The table below lists the refractive index, maximum zone-centre phonon frequency without LO shift, minimum direct gap and mean nearest-neighbour distance of 15 crystals that contain silicon, as calculated with PBEsol in VASP.

| crystal | long-wavelength refractive index | max. phonon at Γ, no LO shift (cm⁻¹) | minimum direct gap (eV) | mean nearest-neighbour distance (Å) |
|---|---|---|---|---|
| SiSn3O8 (R-3) | 2.3 | 708 | 1.4 | 1.91 |
| MgSiN2 (R3m) | 2.2 | 1045 | 1.5 | 1.78 |
| Si4GePbN8 (F-43m) | 2.6 | 972 | 1.9 | 1.90 |
| SnSiO4 (P2_1/c) | 2.0 | 819 | 2.1 | 1.82 |
| Hf2TiSiO8 (Cmm2) | 2.3 | 831 | 2.1 | 1.89 |
| Si2SnCO8 (Immm) | 2.2 | 953 | 2.7 | 1.69 |
| ZnSiO3 (Amm2) | 1.7 | 980 | 2.8 | 1.71 |
| Si3Ge3N8 (C2) | 2.3 | 912 | 3.0 | 1.76 |
| Si2GeSnO8 (C2) | 1.6 | 1073 | 3.4 | 1.67 |
| YTaSi2O8 (I-4m2) | 2.0 | 1050 | 3.6 | 1.72 |
| Ga2Si2O7 (C2/m) | 1.9 | 1197 | 3.7 | 1.69 |
| SiGeO4 (I-4m2) | 1.9 | 863 | 4.1 | 1.80 |
| KAlSiO4 (P6_3) | 1.6 | 1100 | 4.6 | 1.83 |
| ZrSiO4 (P-6m2) | 1.5 | 1174 | 5.0 | 1.70 |
| SiO2 (Imma) | 1.4 | 1237 | 5.5 | 1.61 |

At the upper end of the maximum zone-centre phonon frequency without LO shift values stands SiO2, with 1237 cm⁻¹. At the lower end stands SiSn3O8, with 708 cm⁻¹. A tendency can be seen for the refractive index to be lower in those crystals whose maximum zone-centre phonon frequency without LO shift is higher. The tendency does not hold for Si4GePbN8 and SnSiO4. With a maximum zone-centre phonon frequency without LO shift of 972 cm⁻¹, Si4GePbN8 exceeds SnSiO4 (819 cm⁻¹) in this respect, but its refractive index of 2.6 is higher than that of SnSiO4, which is 2.0. A further exception is MgSiN2, whose maximum zone-centre phonon frequency without LO shift is higher than that of SiGeO4 (1045 cm⁻¹ against 863 cm⁻¹), yet whose refractive index, at 2.2, is higher than the 1.9 found for SiGeO4.